Crystals that contain molybdenum: elastic constant C11, Debye temperature and c-axis product of resistivity and mean free path

The elastic constant C11, Debye temperature and c-axis product of resistivity and mean free path given here for 11 crystals that contain molybdenum were obtained by calculation, using PBEsol as implemented in the unnamed code.

```
crystal   structure  C11 (GPa)  elastic Debye temperature (K)  c-axis product of resistivity and mean free path (×10⁻¹⁶ Ω m²)
TaMoN           R3m     410.18                            369                                                            9.14
TaWMoAs3         R3     281.38                            406                                                            8.94
VMoC2           R3m     288.02                            414                                                            9.10
NbMo2     CdI2 type     378.37                            427                                                            6.51
Rh2WMo       P4/mmm     624.24                            471                                                            8.81
Ta2VMoC2       P3m1     484.14                            481                                                           13.56
TaReMoP3        P-6     352.88                            487                                                           15.89
Ta2Mo2CN      I-4m2     594.40                            501                                                           11.50
Mo2SiP        P-6m2     328.06                            578                                                           13.56
Al5Mo           R32     223.15                            617                                                           17.12
Ti2MoCN2       I4mm     512.91                            767                                                           28.21
```

The largest c-axis product of resistivity and mean free path in the table belongs to Ti2MoCN2, at 28.21 ×10⁻¹⁶ Ω m². The smallest belongs to NbMo2, at 6.51 ×10⁻¹⁶ Ω m². There is a tendency, with some exceptions, for the Debye temperature to be higher in crystals where the c-axis product of resistivity and mean free path is larger. Compare TaMoN with NbMo2. Although TaMoN has the larger c-axis product of resistivity and mean free path (9.14 ×10⁻¹⁶ Ω m², against 6.51 ×10⁻¹⁶ Ω m² for NbMo2), its Debye temperature of 369 K is lower than the 427 K of NbMo2. Likewise, VMoC2 has a larger c-axis product of resistivity and mean free path than Rh2WMo (9.10 ×10⁻¹⁶ Ω m² and 8.81 ×10⁻¹⁶ Ω m²), yet the Debye temperature of VMoC2 (414 K) is lower than the Debye temperature of Rh2WMo (471 K).

Calculations of this kind do not show whether all of these crystals can be made, and some of them exist only on paper.